The following lattice parameter a, formation energy, minimum optical phonon frequency and maximum zone-centre phonon frequency without LO shift of 8 crystals with the half-Heusler structure were calculated with MACE 0.3.16 at the MACE-MPA-0 level.

```
crystal  a (Å)  formation energy (eV/atom)  min. optical phonon at Γ (cm⁻¹)  max. phonon at Γ, no LO shift (cm⁻¹)
LuAlAu   6.525                      −0.623                              112                                 200.2
HoNiSb   6.350                      −0.909                              148                                 174.9
AuSiAs   6.231                       0.251                               86                                 153.6
ZrPtSi   6.121                      −1.016                              217                                 277.4
ZnAlPt   5.948                      −0.630                              165                                 234.1
TaNiSi   5.635                      −0.357                              190                                 307.8
ZnAgN    5.486                       0.733                              −79                                 145.8
ZnAlC    5.268                       0.603                               53                                 224.4
```

As a rule, though not strictly, the formation energy falls as the minimum optical phonon frequency rises in this table. TaNiSi and HoNiSb go against this tendency: TaNiSi has the higher minimum optical phonon frequency (190 cm⁻¹ against 148 cm⁻¹), yet its formation energy is higher (−0.357 eV/atom against −0.909 eV/atom). Among these crystals, the highest formation energy belongs to ZnAgN and the lowest formation energy to ZrPtSi. Averaged over the 3 crystals that contain zinc, the formation energy is 0.235 eV/atom, compared with −0.531 eV/atom for the rest. Imaginary phonon frequencies appear in this table with a negative sign. A structure with such frequencies is not stable in this form.